Below are the density of states near the Fermi level and maximum atomic spin moment of 11 point defects in crystals that contain iron. These were computed, not measured. We used PBEsol as run in VASP 6.6.1.

| crystal | crystal structure | defect | DOS within 0.4 eV of the Fermi level (states/eV per atom) | max. spin moment of an atom (μB) |
|---|---|---|---|---|
| FePd3 | Cu3Au type | Fe-on-Pd antisite, cell of 32 atoms | 0.961 | 3.213 |
| Fe4Ni7Pt5 | Cmm2 | 20% Ir | 1.014 | 3.014 |
| FeCoPt2 | Cmmm | 25% Ni | 1.027 | 2.954 |
| Fe7Co4Ni3 | P4/mmm | 14.3% Zn | 0.958 | 2.755 |
| LaFeO3 | Pnma | N-doped, cell of 40 atoms | 0.526 | 2.562 |
| FeCo | Cmmm | Fe-on-Co antisite, cell of 32 atoms | 0.940 | 2.545 |
| AlFe3 | Fm-3m | 25% Sn | 0.939 | 2.455 |
| LaFeSi | P4/nmm | Cr-doped, cell of 24 atoms | 0.860 | 2.130 |
| Fe2Si | I4/mmm | Sb-doped, cell of 27 atoms | 0.874 | 1.819 |
| Fe2B | I4/mcm | 6.25% C | 0.874 | 1.700 |
| FeCoB2 | I-4m2 | 12.5% Cu | 0.566 | 1.448 |

Maximum atomic spin moment and density of states near the Fermi level tended to rise together. A larger maximum atomic spin moment usually came with a higher density of states near the Fermi level. Compare N-doped LaFeO3 with Sb-doped Fe2Si. The maximum atomic spin moment of N-doped LaFeO3 was 2.562 μB, that of Sb-doped Fe2Si was 1.819 μB. The density of states near the Fermi level came to 0.526 states/eV per atom and 0.874 states/eV per atom. So the density of states near the Fermi level of N-doped LaFeO3 was lower, against the tendency. Compare N-doped LaFeO3 with the Fe-on-Co antisite in FeCo. Their maximum atomic spin moment values were close, 2.562 μB and 2.545 μB. Their density of states near the Fermi level values, 0.526 states/eV per atom and 0.940 states/eV per atom, were clearly apart.